The table brings together 10 point defects in crystals that contain silicon and their change in volume per atom and density of states near the Fermi level, every figure the result of a calculation with PBEsol, run in VASP.

| crystal | crystal structure | defect | change in volume (%) | DOS within 0.4 eV of the Fermi level (states/eV per atom) |
|---|---|---|---|---|
| Hf3Ti4TaSi8 | Pm | 12.5% Al | 1.5 | 0.393 |
| CaSi2 | R-3m | Sc-doped, cell of 24 atoms | -2.7 | 0.264 |
| Ti3TaSi4 | Pmmm | 6.25% As | 1.4 | 0.590 |
| W2Mo2Si5Ge3 | Amm2 | 16.7% Sn | 2.8 | 0.289 |
| Si5Ge2C3 | I-4m2 | 20% In | 7.2 | 0.159 |
| CaSiGe | R3m | 12.5% Sb | 1.5 | 0.310 |
| Ti2W2SiC3 | P-3m1 | 8.33% Nb | 0.2 | 0.396 |
| W3MoSi8 | Cmmm | 6.25% Ge | 0.7 | 0.138 |
| PdPtSi2 | P2_1/m | 12.5% Al, −2% biaxial strain in the (100) plane | 0.0 | 0.216 |
| SiGe2Sn | P3m1 | 25% Bi | 2.3 | 0.226 |

Plotting the change in volume per atom against the density of states near the Fermi level for these crystals would give a scatter with no clear trend. Of all the crystals here, Ti3TaSi4 with 6.25% As has the highest density of states near the Fermi level, at 0.590 states/eV per atom, and W3MoSi8 with 6.25% Ge the lowest density of states near the Fermi level, at 0.138 states/eV per atom.